## Calculated band gap and electron affinity for films with (010) faces

For 9 films with (010) faces, band gap and electron affinity were calculated with r2SCAN in VASP 6.6.1, and the table gives the results.

| crystal | crystal structure | film | band gap (eV) | electron affinity (eV) |
|---|---|---|---|---|
| LiCoF4(010) | P2_1/c | 4.8 Å | 1.1 | 7.25 |
| Ba3P4(010) | Fdd2 | 4.6 Å | 1.2 | 1.55 |
| Si2Ge3Sn(010) | Imm2 | 6.1 Å, H-capped | 1.2 | 3.15 |
| AlIn2SbP2(010) | Imm2 | 4.3 Å | 1.2 | 3.42 |
| ScAlIn2N4(010) | Cm | 6.8 Å | 1.7 | 3.38 |
| SrSnS2(010) | P2_1/c | 17.5 Å | 1.9 | 2.16 |
| NbVO5(010) | Cm | 5.5 Å | 2.1 | 4.74 |
| ZrSiGe2O8(010) | Cmmm | 9.6 Å | 2.4 | 4.72 |
| NaHS(010) | P2_1/m | 9.0 Å | 3.9 | 1.82 |

The largest band gap is that of NaHS(010), at 3.9 eV, and the smallest is that of LiCoF4(010), at 1.1 eV. Band gap and electron affinity show no clear relation in this table.